**Formation energy and volume per atom of crystals that contain tantalum**

This table holds 13 crystals that contain tantalum. For each one it gives the formation energy and volume per atom, as calculated with PBEsol in VASP.

| crystal | formation energy (eV/atom) | volume per atom (Å³) |
|---|---|---|
| Ta2Co3IrRu2 (C2/m) | −0.269 | 13.178 |
| Ta3Pd8Si (P-6m2) | −0.322 | 15.227 |
| Sc2TaNbFe2Ru2 (P4mm) | −0.377 | 14.934 |
| Ta4CoNi (P4/nmm) | 0.314 | 16.880 |
| HfTaC (P3m1) | −0.643 | 14.599 |
| TaNb2CrN4 (R-3m) | −1.006 | 9.997 |
| Na3TaNb2O9 (Amm2) | −2.631 | 12.336 |
| ScTaO4 (Pnc2) | −3.270 | 11.596 |
| ZrTaNb4N6 (Cm) | −1.391 | 10.854 |
| TiTa (Pmmn) | 0.113 | 17.284 |
| TaSbSe5 (P2/m) | −0.106 | 27.296 |
| TaRu2Sn (Heusler) | −0.255 | 15.765 |
| HfTaAl3C4 (P-6m2) | −0.424 | 11.303 |

The formation energy and the volume per atom tend to rise together. A higher formation energy usually comes with a larger volume per atom. Compare TaNb2CrN4 and ScTaO4: formation energy −1.006 eV/atom and −3.270 eV/atom, volume per atom 9.997 Å³ and 11.596 Å³. Here the crystal with the higher formation energy has the smaller volume per atom, against the trend. Group the crystals that contain niobium. There are 4 of them, with a mean volume per atom of 12.030 Å³. The others average 15.903 Å³. TaSbSe5 has the largest volume per atom in the table, 27.296 Å³. TaNb2CrN4 has the smallest, 9.997 Å³. A calculated result does not mean the crystal can be made. Some of the crystals here are known only on paper.